Computed substitution energy and density of states near the Fermi level of point defects in crystals that contain selenium

For 11 point defects in crystals that contain selenium we compute the substitution energy and density of states near the Fermi level with PBE+D3(BJ) in GPAW 26.7.0. The table gives the values.

| crystal | crystal structure | defect | substitution energy (eV) | DOS within 0.4 eV of the Fermi level (states/eV per atom) |
|---|---|---|---|---|
| Zr2Pt3Se8S2 | P-3m1 | Cl-doped, cell of 45 atoms | −0.164 | 0.214 |
| ReMoSeS3 | P3m1 | Sb-doped, −3% biaxial strain in the (0001) plane, cell of 24 atoms | 0.211 | 0.228 |
| ZrSnTeSe3 | P3m1 | Sb-doped, cell of 24 atoms | 0.735 | 0.242 |
| Pt2Se3S | P3m1 | Sb-doped, cell of 24 atoms | 0.122 | 0.251 |
| Pt2Te2SeS | P3m1 | P-doped, cell of 24 atoms | 0.305 | 0.272 |
| NbSn3Se2S6 | P-3m1 | I-doped, cell of 36 atoms | 0.010 | 0.296 |
| NbSnSe2S2 | P2/m | P-doped, cell of 24 atoms | 1.618 | 0.353 |
| TaMoSe2S2 | P-6m2 | Fe-doped, cell of 24 atoms | 1.967 | 0.459 |
| TaWSe4 | P-6m2 | In-doped, cell of 24 atoms | 3.663 | 0.622 |
| VSe2 | CdI2 type | As-doped, cell of 27 atoms | 0.971 | 0.647 |
| Nb4Se5S3 | P3m1 | As-doped, cell of 36 atoms | 1.467 | 0.719 |

The substitution energy and the density of states near the Fermi level tend to move together: where the substitution energy is higher, the density of states near the Fermi level is usually higher too. Sb-doped ZrSnTeSe3 departs from this tendency. Its substitution energy is higher than that of I-doped NbSn3Se2S6 (0.735 eV against 0.010 eV), but its density of states near the Fermi level is lower (0.242 states/eV per atom against 0.296 states/eV per atom). The mean density of states near the Fermi level is 0.246 states/eV per atom among the 3 crystals that contain platinum and 0.446 states/eV per atom among the others.

The defect energies refer to neutral defects, with atoms exchanged with the pure elements.